Volume per atom and minimum direct gap across crystals that contain magnesium

For 7 crystals that contain magnesium, the table gives the volume per atom and minimum direct gap as calculated with revPBE in SIESTA.

```
crystal           volume per atom (Å³)  minimum direct gap (eV)
MgTiAl2O6 (R-3)                   10.4                      3.3
MgWO4 (P2/c)                      11.7                      3.2
Mg2ZnO3 (Immm)                    10.1                      3.2
MgRh2O4 (spinel)                  11.8                      1.1
MgCd3Se4 (P3m1)                   30.5                      1.0
MgCd3Te4 (P3m1)                   37.5                      0.9
NaMgAs (P4/nmm)                   24.4                      0.9
```

Averaged over the 4 crystals that contain oxygen, the minimum direct gap is 2.7 eV. For the others it is 0.9 eV. In most cases, a crystal with a larger minimum direct gap has a smaller volume per atom. Not all crystals follow this. MgTiAl2O6 has a larger minimum direct gap than Mg2ZnO3 (3.3 eV against 3.2 eV) but a larger volume per atom (10.4 Å³ against 10.1 Å³).